The data set covers 15 crystals of space group Ibam. For each of them it gives the band gap and lattice parameter c, calculated with PBEsol using GPAW.

\begin{tabular}{lrr}
\hline
crystal & band gap (eV) & c (Å) \\
\hline
Na2CaSe2 & 2.061 & 7.35 \\
Ba2HgBi2 & 0.000 & 7.27 \\
Rb2MnTe2 & 0.752 & 6.99 \\
K2GeAs2 & 0.806 & 6.55 \\
Cs2SiAs2 & 1.035 & 6.41 \\
Na2CdSe2 & 1.273 & 6.37 \\
Na2MgSe2 & 2.086 & 6.32 \\
LiGaSe2 & 1.651 & 6.18 \\
K2MnS2 & 0.717 & 6.17 \\
Cs2SiP2 & 1.220 & 6.16 \\
Zr & 0.000 & 6.14 \\
Na3AlP2 & 1.393 & 6.01 \\
Hf & 0.000 & 6.01 \\
Na3CuO2 & 1.216 & 5.91 \\
ZnSiO3 & 3.413 & 5.51 \\
\hline
\end{tabular}

At the top end of the lattice parameter c range stands Na2CaSe2 with 7.35 Å. The bottom end is ZnSiO3 with 5.51 Å. As far as this table goes, lattice parameter c does not follow band gap in any clear way. Usually, PBEsol underestimates band gaps relative to measured ones.